Formation energy, volume per atom and density of crystals of space group P3m1 that contain selenium

Below are 14 crystals of space group P3m1 that contain selenium. Their formation energy, volume per atom and density come from calculations with PET-OMAD-S in UPET 0.3.1. We did not calculate the mean atomic mass. It comes directly from the formula of each crystal.

```
crystal,formation energy (eV/atom),mean atomic mass (u),volume per atom (Å³),density (g/cm³)
MgZn3SeS3,-0.922,49.4,20.8,3.948
Mg3Sn3SeS5,-0.910,55.7,21.0,4.400
MgPbSe2,-0.717,97.4,31.7,5.099
ZnCd3Se4,-0.573,89.8,26.7,5.589
MgCd5Te3Se3,-0.532,100.5,30.9,5.396
SnPb2SeS2,-0.513,112.7,25.9,7.221
Cd8Te3Se4S,-0.481,101.9,29.9,5.659
Zn4Te3Se,-0.449,90.4,26.6,5.644
ZnCdTeSe,-0.431,96.1,28.1,5.681
InCuSeS,-0.380,72.3,22.6,5.324
CdHg3Se2S2,-0.284,117.0,26.9,7.234
CdCu3Se2S2,-0.200,65.6,19.8,5.500
Hg3SeS2,-0.187,124.1,26.5,7.793
AuSbSe2,0.115,119.2,28.9,6.856
```

Hg3SeS2 has the highest density in the table, at 7.793 g/cm³. MgZn3SeS3 has the lowest density, at 3.948 g/cm³. The density and the mean atomic mass tend to rise together. A crystal with a higher density usually has a higher mean atomic mass too. Compare ZnCd3Se4 with MgPbSe2. The density is higher for ZnCd3Se4 (5.589 g/cm³) than for MgPbSe2 (5.099 g/cm³). But the mean atomic mass of ZnCd3Se4 (89.8 u) is lower than that of MgPbSe2 (97.4 u). Heavier atoms do not make MgPbSe2 denser than ZnCd3Se4. Its atoms take up more room, with 31.7 Å³ per atom against 26.7 Å³. So its density is lower. The 4 crystals that contain magnesium have a mean density of 4.711 g/cm³. For the rest, the mean is 6.250 g/cm³. Compare MgCd5Te3Se3 and CdCu3Se2S2. Their density is nearly equal, at 5.396 g/cm³ and 5.500 g/cm³. Their mean atomic mass differs clearly, at 100.5 u and 65.6 u.